Here we compare 9 crystals that contain cobalt. For each, the table gives the density of states near the Fermi level, Fermi velocity and density. These were calculated with PBEsol, using the unnamed code.

| crystal | structure | DOS within 0.2 eV of the Fermi level (states/eV per atom) | mean Fermi velocity (×10⁵ m/s) | density (g/cm³) |
|---|---|---|---|---|
| FeCo3 | P4/mmm | 1.07 | 3.3 | 9.1 |
| CrCoRuSi | F-43m | 0.57 | 2.0 | 8.5 |
| CoPt | P4/mmm | 1.10 | 4.0 | 16.3 |
| CoPtO2 | R-3m | 0.17 | 6.3 | 11.8 |
| TaCo2Mo | Cmmm | 0.94 | 4.0 | 12.6 |
| CoW | Pmma | 0.83 | 4.0 | 15.9 |
| FeCoNi | Imm2 | 1.12 | 2.5 | 9.0 |
| CoPtIrRu | P4mm | 1.14 | 3.6 | 17.1 |
| Co3Rh | Cu3Au type | 1.37 | 3.0 | 10.2 |

The Fermi velocity and the density tend to go together. A higher Fermi velocity mostly comes with a higher density. One exception is CoPtO2 against CoPtIrRu. CoPtO2 has the higher Fermi velocity (6.3 ×10⁵ m/s against 3.6 ×10⁵ m/s). Yet its density is lower: 11.8 g/cm³ against 17.1 g/cm³.